Table: formation energy, volume per atom and density of crystals of three elements

For 13 crystals of three elements, we calculated the formation energy, volume per atom and density with PET-MAD-S 1.6, using UPET 0.3.1. The results are collected in the following table. No calculation is involved in the mean atomic mass. It is fixed by the formula.

| crystal | structure | formation energy (eV/atom) | volume per atom (Å³) | mean atomic mass (u) | density (g/cm³) |
|---|---|---|---|---|---|
| CsAlF4 | I-4m2 | -3.55 | 19.2 | 39.3 | 3.4 |
| Cs3Na2Br5 | I4/mmm | -1.92 | 40.7 | 84.4 | 3.4 |
| Hf2CN | P4/mmm | -1.58 | 12.1 | 95.7 | 13.2 |
| TaNb2N3 | Cm | -1.37 | 10.9 | 68.1 | 10.4 |
| HfTi3Si4 | Pm | -0.80 | 15.4 | 54.3 | 5.9 |
| Sr2HN | R-3m | -0.78 | 19.8 | 47.6 | 4.0 |
| In2CdTe4 | P1 | -0.51 | 36.1 | 121.8 | 5.6 |
| Mg4SiGe | P4/mmm | -0.28 | 21.3 | 33.0 | 2.6 |
| In4P3N | P-43m | -0.21 | 22.8 | 70.8 | 5.2 |
| VSiGe | I4mm | -0.18 | 13.3 | 50.6 | 6.3 |
| CuAgS | Cmcm | -0.18 | 18.1 | 67.8 | 6.2 |
| Al2BiSb | P-4m2 | -0.13 | 30.9 | 96.2 | 5.2 |
| K2PtSi2 | P-3m1 | -0.07 | 37.7 | 65.9 | 2.9 |

The density is highest for Hf2CN (13.2 g/cm³) and lowest for Mg4SiGe (2.6 g/cm³). The density and the volume per atom tend to move in opposite directions: where the density is higher, the volume per atom is usually smaller.

This does not hold for In2CdTe4 and CsAlF4. The density of In2CdTe4 is higher (5.6 g/cm³ against 3.4 g/cm³), but its volume per atom of 36.1 Å³ is larger than the 19.2 Å³ of CsAlF4. Why is In2CdTe4 the denser one when its volume per atom is larger? Because the mean atomic mass of In2CdTe4 is 121.8 u, compared with 39.3 u for CsAlF4, and this difference outweighs the difference in volume. The 4 crystals that contain nitrogen have a mean density of 8.2 g/cm³, while the others average 4.6 g/cm³.